**Calculated ionisation energy, electron affinity and minimum direct gap of single layers**

Using PW91 as implemented in GPAW, we computed the ionisation energy, electron affinity and minimum direct gap of 13 single layers. The table below summarizes these values. The calculations start from structures that had already been relaxed with PBE.

| crystal | ionisation energy (eV) | electron affinity (eV) | minimum direct gap (eV) |
|---|---|---|---|
| GeSb2Te4 | 5.0 | 4.205 | 0.535 |
| GaInTe2 | 5.1 | 3.829 | 1.335 |
| BiSbTe2Se | 5.3 | 4.575 | 1.050 |
| Sb2Se3 | 5.3 | 4.513 | 0.878 |
| VReS4 | 5.6 | 4.550 | 1.321 |
| GeBiSbSe4 | 5.6 | 4.830 | 1.027 |
| GaInSe2 | 5.7 | 4.238 | 1.528 |
| GeBiSbS4 | 6.0 | 4.967 | 1.181 |
| GaInS2 | 6.2 | 4.413 | 1.897 |
| MgHgCl4 | 7.7 | 5.038 | 2.678 |
| MgZnCl4 | 8.0 | 3.549 | 4.540 |
| MgCdCl4 | 8.0 | 3.921 | 4.117 |
| CaMgCl4 | 8.3 | 2.766 | 5.539 |

The minimum direct gap and the ionisation energy largely move together, so a larger minimum direct gap mostly comes with a higher ionisation energy. An exception is GaInTe2: its minimum direct gap is larger than that of GeBiSbSe4 (1.335 eV against 1.027 eV), yet its ionisation energy is lower (5.1 eV against 5.6 eV).